For 6 films with (111) faces, we calculated the density of states near the Fermi level and work function with r2SCAN+rVV10 in VASP 6.6.1, and the results are collected below. The geometries used here come from an earlier relaxation with r2SCAN.

```
crystal     crystal structure    film  DOS within 0.2 eV of the Fermi level (states/eV per atom)  work function (eV)
CoSi2(111)           fluorite  12.3 Å                                                        0.5                 5.2
HgPt3(111)         Cu3Au type  11.6 Å                                                        1.0                 5.3
AcH2(111)            fluorite  10.1 Å                                                        0.2                 2.4
Pd(111)                   fcc  17.9 Å                                                        2.2                 5.3
TiNi3(111)         Cu3Au type   4.1 Å                                                        1.2                 4.8
Cr(111)                   bcc   4.1 Å                                                        0.7                 4.0
```

Pd(111) has the highest density of states near the Fermi level in the table, at 2.2 states/eV per atom, while AcH2(111) has the lowest density of states near the Fermi level, at 0.2 states/eV per atom. A larger work function tends to go with a higher density of states near the Fermi level, although not in every case. One exception is CoSi2(111) against TiNi3(111): CoSi2(111) has the larger work function (5.2 eV against 4.8 eV), yet its density of states near the Fermi level is lower, at 0.5 states/eV per atom compared with 1.2 states/eV per atom. CoSi2(111) and Pd(111) have almost the same work function (5.2 eV and 5.3 eV), but their density of states near the Fermi level differs clearly: 0.5 states/eV per atom against 2.2 states/eV per atom.